### Calculated distance to the site's neighbours, change in volume per atom and substitution energy across indium-doped crystals that contain germanium

The table lists the distance to the site's neighbours, change in volume per atom and substitution energy of 13 indium-doped crystals that contain germanium, which we calculate with SevenNet-0 in SevenNet 0.13.0.

| crystal | crystal structure | defect | mean distance to neighbours (Å) | change in volume (%) | substitution energy (eV) |
|---|---|---|---|---|---|
| Si3Ge3N8 | P-6 | In-doped, cell of 28 atoms | 2.0705 | 3.840 | 2.678 |
| GeO2 | P4_2/mnm | In-doped, cell of 24 atoms | 2.1170 | 5.750 | 2.525 |
| LiTaGeO5 | C2/c | In-doped, cell of 32 atoms | 2.0360 | 2.598 | 2.309 |
| Ge2SiN4 | Pm | In-doped, cell of 42 atoms | 2.0765 | 2.654 | 2.274 |
| GeSn3O8 | P2 | In-doped, cell of 24 atoms | 2.1818 | 1.601 | 1.359 |
| Hf6Ni16Ge7 | Fm-3m | In-doped, cell of 29 atoms | 2.5108 | 1.730 | 0.882 |
| Mg8SiGe3 | Pm-3m | In-doped, cell of 24 atoms | 2.8255 | 0.877 | 0.579 |
| SiGe | zinc blende | In-doped, cell of 32 atoms | 2.5771 | 1.693 | 0.421 |
| Si7Ge | R3 | In-doped, cell of 32 atoms | 2.6627 | 0.995 | 0.404 |
| Zn2GeSnAs4 | I-4 | In-doped, cell of 40 atoms | 2.6495 | -0.088 | 0.040 |
| GeSn | zinc blende | In-doped, cell of 32 atoms | 2.6800 | -0.319 | 0.023 |
| CoNiRuGe6 | P3m1 | In-doped, cell of 36 atoms | 2.8795 | -0.391 | -0.080 |
| Si3Ge2SnC2 | P3m1 | In-doped, cell of 32 atoms | 2.3998 | 2.446 | -0.139 |

Crystals with a larger distance to the site's neighbours mostly have a smaller change in volume per atom. An exception is In-doped GeO2, whose distance to the site's neighbours of 2.1170 Å is larger than that of In-doped LiTaGeO5 (2.0360 Å), while its change in volume per atom, 5.750 %, is larger than that of In-doped LiTaGeO5, 2.598 %. The comparison of In-doped Hf6Ni16Ge7 with In-doped GeSn3O8 gives a further exception. With 2.5108 Å against 2.1818 Å, In-doped Hf6Ni16Ge7 has the larger distance to the site's neighbours, while its change in volume per atom of 1.730 % is larger than the 1.601 % of In-doped GeSn3O8. Averaged over the 3 crystals that contain oxygen, the change in volume per atom comes to 3.316 %, against 1.344 % for the rest. At 5.750 %, the change in volume per atom of In-doped GeO2 exceeds that of every other crystal here, and at -0.391 %, the change in volume per atom of In-doped CoNiRuGe6 falls below all the rest.

Each defect is neutral, and its energy counts atoms exchanged with the pure elements.